## Films with (010) faces, with calculated work function, mean nearest-neighbour distance, surface energy and density of states near the Fermi level

The table lists 9 films with (010) faces with their work function, mean nearest-neighbour distance, surface energy and density of states near the Fermi level. All values were calculated with PBE in CP2K.

```
crystal       crystal structure    film  work function (eV)  mean nearest-neighbour distance (Å)  surface energy (J/m²)  DOS within 0.2 eV of the Fermi level (states/eV per atom)
Pd2Ir(010)                 Cmmm  11.6 Å                 5.3                               2.7068                   2.44                                                       1.69
TiMo(010)                  Cmmm   9.3 Å                 4.5                               2.6835                   2.15                                                       1.18
TaW(010)                   Cmmm   6.9 Å                 5.0                               2.7518                   2.94                                                       0.94
YNi(010)                   Pnma  10.3 Å                 3.3                               2.6036                   1.29                                                       0.72
TiTaSi4(010)               P2/c   8.6 Å                 4.3                               2.5565                   2.35                                                       0.65
Ti2NbN3(010)               Immm   4.3 Å                 2.8                               2.1085                   1.29                                                       0.59
CuSe2(010)                 Pnnm  18.7 Å                 5.2                               2.4524                   0.14                                                       0.55
NiAs2(010)                 Pnnm   8.6 Å                 4.7                               2.3507                   0.92                                                       0.52
PdPtGe2(010)             Pmn2_1  11.6 Å                 4.4                               2.5309                   1.32                                                       0.35
```

The surface energy and the mean nearest-neighbour distance tend to rise together. Where the surface energy is higher, the mean nearest-neighbour distance is mostly larger too. Ti2NbN3(010) and CuSe2(010) go against this tendency. Ti2NbN3(010) has the higher surface energy of the two (1.29 J/m² against 0.14 J/m²). Yet its mean nearest-neighbour distance is smaller (2.1085 Å against 2.4524 Å). The highest surface energy in the table belongs to TaW(010), at 2.94 J/m². The lowest belongs to CuSe2(010), at 0.14 J/m².